## The minimum optical phonon frequency and maximum zone-centre phonon frequency without LO shift of crystals that contain zinc

Calculations with PET-OMat-S in UPET provided the minimum optical phonon frequency and maximum zone-centre phonon frequency without LO shift of 9 crystals that contain zinc, which are listed in the table below.

<table>
<tr><th>crystal</th><th>structure</th><th>min. optical phonon at Γ (cm⁻¹)</th><th>max. phonon at Γ, no LO shift (cm⁻¹)</th></tr>
<tr><td>Zn3SnTe4</td><td>P4/mmm</td><td>-63</td><td>123</td></tr>
<tr><td>MgZn2SbP</td><td>P4mm</td><td>16</td><td>222</td></tr>
<tr><td>Zn3P2</td><td>P4_2/nmc</td><td>17</td><td>338</td></tr>
<tr><td>Zn3Pb3TeSe3S2</td><td>P31m</td><td>26</td><td>283</td></tr>
<tr><td>ZnHgS2</td><td>R3m</td><td>42</td><td>306</td></tr>
<tr><td>ZnCdO2</td><td>P3m1</td><td>70</td><td>511</td></tr>
<tr><td>ZnSnP2</td><td>I-42d</td><td>81</td><td>342</td></tr>
<tr><td>ZnNiSi2O6</td><td>C2/c</td><td>93</td><td>1038</td></tr>
<tr><td>Ti2ZnSi</td><td>Pmmm</td><td>121</td><td>325</td></tr>
</table>

The table shows a tendency for the maximum zone-centre phonon frequency without LO shift to be higher in crystals whose minimum optical phonon frequency is higher. The trend does not hold for Ti2ZnSi and ZnCdO2. Although the minimum optical phonon frequency of Ti2ZnSi is higher, at 121 cm⁻¹ compared with 70 cm⁻¹, its maximum zone-centre phonon frequency without LO shift is lower: 325 cm⁻¹ against 511 cm⁻¹. The trend also fails for ZnHgS2 relative to Zn3P2. Although the minimum optical phonon frequency of ZnHgS2, at 42 cm⁻¹, is higher than the 17 cm⁻¹ of Zn3P2, the maximum zone-centre phonon frequency without LO shift of ZnHgS2 is lower, with 306 cm⁻¹ compared with 338 cm⁻¹. Of all entries, Ti2ZnSi shows the highest minimum optical phonon frequency and Zn3SnTe4 the lowest, with values of 121 cm⁻¹ and -63 cm⁻¹.

Imaginary phonon frequencies are listed in the table as negative values. Any such entry indicates that the structure, as given, is not stable.